### Calculated change in volume per atom, substitution energy and density of states near the Fermi level of phosphorus-doped crystals

We ran PBEsol calculations in VASP for 12 phosphorus-doped crystals. The table shows the resulting change in volume per atom, substitution energy and density of states near the Fermi level.

| crystal | crystal structure | defect | change in volume (%) | substitution energy (eV) | DOS within 0.4 eV of the Fermi level (states/eV per atom) |
|---|---|---|---|---|---|
| IrRuO4 | Cmmm | P-doped, −1.5% biaxial strain in the (100) plane, cell of 24 atoms | 4.0 | 3.10 | 0.509 |
| RhIr3O8 | Cmmm | P-doped, cell of 24 atoms | 4.3 | 2.59 | 0.472 |
| Rh3Pb2S2 | R-3m | P-doped, cell of 28 atoms | -0.3 | 0.46 | 0.465 |
| WMo3N4 | P-3m1 | P-doped, cell of 32 atoms | 2.9 | 1.97 | 0.414 |
| Zr4Al2CN | P-3m1 | P-doped, cell of 32 atoms | 2.0 | 0.20 | 0.391 |
| TaMoN2 | P3m1 | P-doped, cell of 32 atoms | 3.0 | 1.62 | 0.323 |
| SiC | Pmma | P-doped, cell of 32 atoms | -0.8 | 1.50 | 0.204 |
| RuSi | CsCl type | P-doped, cell of 32 atoms | -0.1 | 0.90 | 0.186 |
| Si3Ge2C | I-4m2 | P-doped, cell of 30 atoms | 3.5 | -2.16 | 0.157 |
| ZrHfAl4C5 | R3m | P-doped, cell of 33 atoms | 3.6 | 0.05 | 0.136 |
| Si5GeC4 | Cm | P-doped, cell of 30 atoms | -0.6 | 1.36 | 0.133 |
| Ga2CO | P3m1 | P-doped, cell of 36 atoms | 4.5 | -1.34 | 0.101 |

Across the table, the substitution energy ranges from -2.16 eV for P-doped Si3Ge2C to 3.10 eV for P-doped IrRuO4. Where the substitution energy is higher, the density of states near the Fermi level is usually higher too. P-doped TaMoN2 is an exception. Its substitution energy is higher than that of P-doped Rh3Pb2S2 (1.62 eV against 0.46 eV), but its density of states near the Fermi level is lower (0.323 states/eV per atom against 0.465 states/eV per atom). The mean substitution energy is -0.07 eV for the 6 crystals that contain carbon and 1.77 eV for the rest. All defects are neutral, and their energies refer to exchange of atoms with the pure elements.